Here is what I got for 15 crystals of space group Pmn2_1. The table lists their volume per atom and band gap, all calculated with LDA in CP2K.

| crystal | volume per atom (Å³) | band gap (eV) |
|---|---|---|
| GaAlP2 | 19.864 | 1.45 |
| ZrNiGe2 | 15.369 | 0.00 |
| Mg2TeS | 27.174 | 1.51 |
| SiGeO4 | 8.360 | 3.28 |
| InAlN2 | 12.486 | 1.19 |
| CuAg2Sn | 16.422 | 0.00 |
| FeSbAs | 16.747 | 0.00 |
| ZrTiSn2 | 20.440 | 0.00 |
| FeTeSe | 18.066 | 0.16 |
| In2NCl | 20.746 | 0.92 |
| Ge7C | 18.916 | 0.00 |
| SiGe3 | 21.159 | 0.24 |
| GaInAs2 | 24.814 | 0.00 |
| HgSiB2C | 13.078 | 0.00 |
| Si3C | 14.274 | 0.00 |

The volume per atom tells you little about the band gap in this table. I don't see a consistent pattern. Of all the entries, Mg2TeS comes out with the largest volume per atom (27.174 Å³), while the smallest volume per atom belongs to SiGeO4 (8.360 Å³). The mean volume per atom is 14.218 Å³ among the 4 crystals that contain silicon, against 19.186 Å³ among those that don't.